Values of Fermi velocity, degree of spin polarisation near the Fermi level and density of states near the Fermi level in crystals of space group Pmm2 that contain platinum

What follows is a table of Fermi velocity, degree of spin polarisation near the Fermi level and density of states near the Fermi level for 8 crystals of space group Pmm2 that contain platinum, computed with PBEsol in FLEUR MaX-R8.1. The mean atomic mass is not a result of the calculations. It follows directly from the formula.

```
crystal   mean Fermi velocity (×10⁵ m/s)  degree of spin polarisation (%)  mean atomic mass (u)  DOS within 0.2 eV of the Fermi level (states/eV per atom)
Ni2PdPt                            2.061                             68.4                104.72                                                        1.7
CoNi2Pt                            2.197                             71.2                 92.85                                                        1.3
AlCoNiPt                           2.327                             55.2                 84.92                                                        1.0
MnNi2Pt                            2.355                              9.1                 91.85                                                        1.1
FeNi2Pt                            2.676                             58.7                 92.08                                                        1.0
CoNiPtRu                           2.687                              9.2                103.44                                                        1.2
FeCoNiPt                           2.793                             59.2                 92.14                                                        1.0
Fe2NiPt                            2.951                             47.5                 91.37                                                        0.9
```

The density of states near the Fermi level ranges from 0.9 states/eV per atom for Fe2NiPt up to 1.7 states/eV per atom for Ni2PdPt. As a rough guide, the crystals whose mean atomic mass is higher are mostly also the ones whose density of states near the Fermi level is higher. Compare FeCoNiPt with MnNi2Pt: the mean atomic mass is 92.14 u for FeCoNiPt and 91.85 u for MnNi2Pt, so FeCoNiPt has the higher mean atomic mass. Even so, its density of states near the Fermi level of 1.0 states/eV per atom is lower than the 1.1 states/eV per atom of MnNi2Pt.